# Crystals of space group P4mm compared by band gaps

Take 13 crystals of space group P4mm. Their band gaps were worked out with LDA in GPAW, and that is what the table shows. The geometries used here come from an earlier relaxation with rev-vdW-DF2. We didn't calculate the mean atomic mass. You can read it off the chemical formula. Calculations like these can't show whether every one of these crystals can be made, and some are known only on paper.

```
crystal,band gap (eV),mean atomic mass (u)
MgCuS2,0.00,38.0
CdSnTe2,0.00,121.6
Fe2AsCl,0.00,55.5
CaZnSnO3,0.00,45.4
Cr2TeSe,0.00,77.6
SnPb3Se4,0.00,132.0
BiFeO3,0.22,62.6
Mg2CdSnO4,0.26,43.0
SnPb3S4,0.31,108.6
PbSnS2,0.35,97.5
LiAlO2,0.84,16.5
SnPb3O4,0.97,100.5
ZrSn2Pb3O9,1.65,72.9
```

The series SnPb3O4 0.97 eV, SnPb3S4 0.31 eV, SnPb3Se4 0.00 eV swaps a single element for the next one down its group, and the band gap goes down each time. Sorting by mean atomic mass leaves the band gaps scattered, so for this set there is no clear link between them.